The table below lists the density, mean nearest-neighbour distance and density of states near the Fermi level of 10 crystals that contain zirconium, calculated with r2SCAN+rVV10 in VASP. No calculation is needed for the mean atomic mass, which is determined by the formula.

| crystal | density (g/cm³) | mean atomic mass (u) | mean nearest-neighbour distance (Å) | DOS within 0.2 eV of the Fermi level (states/eV per atom) |
|---|---|---|---|---|
| ZrSi4Ge2C3 (R3m) | 4.5 | 38.5 | 2.1030 | 0.27 |
| Zr2TeS3 (P3m1) | 4.6 | 67.7 | 2.6391 | 0.44 |
| ZrTi2Si2Ge (Cmmm) | 5.4 | 52.6 | 2.6163 | 0.50 |
| ZrTiC2 (C2/m) | 5.8 | 40.8 | 2.2277 | 0.13 |
| ZrHf2NiSi4 (Pm) | 7.9 | 77.4 | 2.4662 | 0.48 |
| ZrZnAg2 (Heusler) | 8.9 | 93.1 | 2.8297 | 0.34 |
| ZrTa3Al2C2 (P3m1) | 9.9 | 89.0 | 2.3597 | 0.32 |
| ZrHfN2 (P-6m2) | 10.5 | 74.4 | 2.2658 | 0.26 |
| ZrRh3 (Cu3Au type) | 11.0 | 100.0 | 2.7746 | 0.82 |
| ZrZnIr2 (Heusler) | 14.4 | 135.3 | 2.7255 | 0.10 |

Where the density is higher, the mean atomic mass is in most cases higher too. One case against the tendency: ZrTiC2, with a higher density than Zr2TeS3 (5.8 g/cm³ against 4.6 g/cm³), has a mean atomic mass of 40.8 u, which is lower than the 67.7 u of Zr2TeS3. Density is mean atomic mass over volume per atom. The atoms of Zr2TeS3 are heavier than those of ZrTiC2, but at 24.70 Å³ against 11.64 Å³ they also occupy more space, so Zr2TeS3 is less dense. Likewise, the pair of ZrHfN2 and ZrZnAg2 does not follow the pattern, since ZrHfN2 has the higher density (10.5 g/cm³ against 8.9 g/cm³) while its mean atomic mass (74.4 u) is lower than that of ZrZnAg2 (93.1 u). More room per atom explains the result: ZrZnAg2 has 17.44 Å³ per atom and ZrHfN2 only 11.73 Å³, so ZrZnAg2 is the less dense crystal despite its heavier atoms. Taking only the 3 crystals that contain silicon, the mean density comes to 5.9 g/cm³. The remaining crystals give 9.3 g/cm³. For density, the extremes are ZrZnIr2 with 14.4 g/cm³ and ZrSi4Ge2C3 with 4.5 g/cm³.